Table of substitution energy and distance to the site's neighbours for point defects in crystals that contain nitrogen

The substitution energy and distance to the site's neighbours of 17 point defects in crystals that contain nitrogen were calculated with r2SCAN in the unnamed code and are tabulated below.

\begin{tabular}{lrrrr}
\hline
crystal & crystal structure & defect & substitution energy (eV) & mean distance to neighbours (Å) \\
\hline
BN & – & O-doped, sheet, cell of 32 atoms & 1.99 & 1.49 \\
Mg2InPN4 & Pmn2\_1 & Ge-doped, cell of 64 atoms & 1.40 & 1.89 \\
Ga5InN6 & P3m1 & C-doped, cell of 36 atoms & 3.50 & 1.97 \\
Ag3SeNO3 & R3c & Sn-doped, cell of 32 atoms & -0.09 & 1.99 \\
GaAl3N4 & Pm & Mg-doped, cell of 32 atoms & 3.55 & 2.04 \\
Sn3N4 & P31c & O-doped, cell of 28 atoms & -2.34 & 2.09 \\
Sc3AlN4 & R-3m & Ti-doped, cell of 32 atoms & 0.46 & 2.14 \\
Ti5Ge3N & P6\_3/mcm & C-doped, cell of 36 atoms & 1.80 & 2.15 \\
Ti2AlN & P6\_3/mmc & Nb-doped, cell of 32 atoms & 0.86 & 2.16 \\
GaN & wurtzite & Er-doped, cell of 36 atoms & -1.72 & 2.17 \\
HfTi2CN2 & Imm2 & Nb-doped, cell of 30 atoms & 1.21 & 2.22 \\
CdCN2 & R-3m & Zn-doped, cell of 32 atoms & -0.09 & 2.22 \\
Hf3Ti3C2N4 & Cm & Sn-doped, cell of 36 atoms & 6.20 & 2.23 \\
HfWN2 & P-6m2 & O-doped, cell of 36 atoms & -0.20 & 2.27 \\
TiTaCN & R3m & Bi-doped, cell of 28 atoms & 7.56 & 2.36 \\
ZrN & rock salt & O-doped, cell of 54 atoms & -1.45 & 2.38 \\
Th2BrN2Cl & P2\_1/m & Te-doped, cell of 24 atoms & 2.96 & 3.64 \\
\hline
\end{tabular}

No consistent connection between substitution energy and distance to the site's neighbours appears in the table. Te-doped Th2BrN2Cl has the largest distance to the site's neighbours in the table, at 3.64 Å, and O-doped BN the smallest, at 1.49 Å. The defects are neutral, and their energies refer to atoms exchanged with the pure elements.